**Calculated minimum direct gap and volume per atom of crystals that contain nitrogen**

For 20 crystals that contain nitrogen, the minimum direct gap and volume per atom were calculated with SCAN using VASP 6.6.1. The results are tabulated below.

```
crystal            minimum direct gap (eV)  volume per atom (Å³)
AlBN2 (R3m)                            4.6                 8.170
GaBN2 (R3m)                            3.7                 8.598
YAl6GaN8 (C2/m)                        3.4                 9.329
GaAl3N4 (Cm)                           4.1                10.612
Al2GaN3 (P3m1)                         3.5                10.711
GaAlN2 (P-4m2)                         3.3                10.845
MgZrN2 (R-3m)                          2.5                11.398
GaN (zinc blende)                      2.0                11.419
Al3InN4 (Cm)                           2.7                11.565
CaSiN2 (I-42d)                         4.7                11.967
Y2Sc5GaN8 (C222)                       0.7                12.065
Al3Ga2In3N8 (Pm)                       1.5                12.411
SiGeN2O (Cm)                           4.5                12.875
YScInN3 (I4mm)                         1.1                12.956
Al3GaIn4N8 (Cm)                        1.1                12.958
Y2AlGaN4 (I-4)                         3.2                12.982
AlGaIn2N4 (P-4m2)                      1.0                13.013
ScN (P6_3/mmc)                         1.6                13.439
YInN2 (R-3m)                           2.3                13.576
Sn3N4 (I-43d)                          0.5                14.891
```

- Where the volume per atom was larger, the minimum direct gap was usually smaller.
- Against this, YInN2 had a larger volume per atom than Y2Sc5GaN8 (13.576 Å³ and 12.065 Å³), while its minimum direct gap was larger (2.3 eV and 0.7 eV).
- A further departure was recorded for CaSiN2 relative to YAl6GaN8. Its volume per atom was larger (11.967 Å³ against 9.329 Å³), and its minimum direct gap was nevertheless larger (4.7 eV against 3.4 eV).
- The largest volume per atom in the table belonged to Sn3N4 (14.891 Å³), the smallest to AlBN2 (8.170 Å³).
- For SiGeN2O the volume per atom was 12.875 Å³ and the minimum direct gap 4.5 eV. For YScInN3 the volume per atom was close, at 12.956 Å³, but the minimum direct gap was 1.1 eV.